I computed lattice parameter b, lattice parameter c and product of resistivity and mean free path for 14 crystals of space group Immm that contain carbon with PBEsol, using VASP. The results are in the table.

\begin{tabular}{lrrr}
\hline
crystal & b (Å) & c (Å) & resistivity × mean free path (×10⁻¹⁶ Ω m²) \\
\hline
TiV2C3 & 4.18 & 8.85 & 9.1 \\
Ti3CN2 & 4.23 & 9.00 & 7.9 \\
Ti3C2N & 4.26 & 9.06 & 11.0 \\
Ti2NbC3 & 4.35 & 9.23 & 11.2 \\
ZrV2C3 & 4.36 & 9.11 & 10.4 \\
Nb2VC3 & 4.37 & 9.22 & 7.6 \\
Ta2NbC3 & 4.45 & 9.43 & 7.9 \\
TaNb2C3 & 4.45 & 9.44 & 7.9 \\
Zr2VC3 & 4.53 & 9.52 & 12.8 \\
Hf2TaC3 & 4.54 & 9.65 & 12.0 \\
Hf2NbC3 & 4.55 & 9.65 & 12.3 \\
Hf3C2N & 4.56 & 9.70 & 13.5 \\
Zr2TaC3 & 4.59 & 9.74 & 12.3 \\
Zr2HfC3 & 4.65 & 9.86 & 30.7 \\
\hline
\end{tabular}

The product of resistivity and mean free path ranges from 7.6 ×10⁻¹⁶ Ω m² for Nb2VC3 to 30.7 ×10⁻¹⁶ Ω m² for Zr2HfC3. A larger product of resistivity and mean free path tends to go with a larger lattice parameter c, though not in every case. TiV2C3 and Nb2VC3 go against this. TiV2C3 has the larger product of resistivity and mean free path (9.1 ×10⁻¹⁶ Ω m² against 7.6 ×10⁻¹⁶ Ω m²), yet its lattice parameter c is smaller: 8.85 Å against 9.22 Å. I see one more departure in Ti3C2N and Ta2NbC3. Although Ti3C2N has the larger product of resistivity and mean free path at 11.0 ×10⁻¹⁶ Ω m² (Ta2NbC3: 7.9 ×10⁻¹⁶ Ω m²), the lattice parameter c of Ti3C2N is smaller, at 9.06 Å compared with 9.43 Å for Ta2NbC3. 4 crystals contain hafnium. Their product of resistivity and mean free path averages 17.1 ×10⁻¹⁶ Ω m², against 9.8 ×10⁻¹⁶ Ω m² for the remaining ones.